I calculated the mean nearest-neighbour distance and density of 8 crystals of space group P2_1/m with PBE, using the unnamed code, and the values are collected in the table below.

| crystal | mean nearest-neighbour distance (Å) | density (g/cm³) |
|---|---|---|
| MgZn2O3 | 2.13 | 5.633 |
| LiSbS2 | 2.52 | 3.649 |
| AlAu | 2.63 | 10.597 |
| Nb2Se3 | 2.59 | 6.817 |
| LiSbSe2 | 2.66 | 4.802 |
| Ba2IBrF2 | 2.94 | 5.101 |
| RbPH2O4 | 1.46 | 2.679 |
| PbSeO3 | 1.88 | 6.567 |

Of all the crystals here, AlAu has the highest density, 10.597 g/cm³, and RbPH2O4 the lowest density, 2.679 g/cm³. As far as I can tell, knowing the mean nearest-neighbour distance of a crystal in this set tells you little about its density. Take AlAu and LiSbSe2: the mean nearest-neighbour distance hardly differs (2.63 Å against 2.66 Å), while the density goes from 10.597 g/cm³ to 4.802 g/cm³.